Listed below are 16 crystals of space group P-3m1 with their density of states near the Fermi level, density and mean nearest-neighbour distance, as calculated with LDA in GPAW.

| crystal | DOS within 0.2 eV of the Fermi level (states/eV per atom) | density (g/cm³) | mean nearest-neighbour distance (Å) |
|---|---|---|---|
| Hf2TaC3 | 0.23 | 13.77 | 2.246 |
| Hf4Nb | 0.92 | 13.21 | 2.950 |
| Ta3SiGe2 | 0.67 | 11.75 | 2.542 |
| TaMoC2 | 0.55 | 11.74 | 2.200 |
| HfMoP2 | 0.39 | 9.11 | 2.483 |
| VMoC2 | 0.71 | 7.47 | 2.110 |
| Al3Ni2Ru | 0.50 | 6.92 | 2.479 |
| TiMoC2 | 0.51 | 6.81 | 2.174 |
| Al2PdGe2 | 0.33 | 5.85 | 2.591 |
| NbSeS | 0.88 | 5.80 | 2.481 |
| BaMn2P2 | 0.78 | 5.72 | 2.396 |
| Ba2TiSbS6 | 0.16 | 4.59 | 2.624 |
| Ga2Ge2S5 | 0.13 | 4.51 | 2.479 |
| YAl2Si2 | 0.32 | 3.45 | 2.561 |
| Si2C | 0.23 | 2.57 | 1.984 |
| LiMg2 | 0.43 | 1.49 | 3.026 |

LiMg2 showed the largest mean nearest-neighbour distance in the table (3.026 Å), while the smallest mean nearest-neighbour distance, 1.984 Å, was found for Si2C. Sorting the crystals by mean nearest-neighbour distance left their values of density without any clear pattern. Ta3SiGe2 and YAl2Si2 had nearly the same mean nearest-neighbour distance, 2.542 Å and 2.561 Å, but clearly different values of density, 11.75 g/cm³ and 3.45 g/cm³.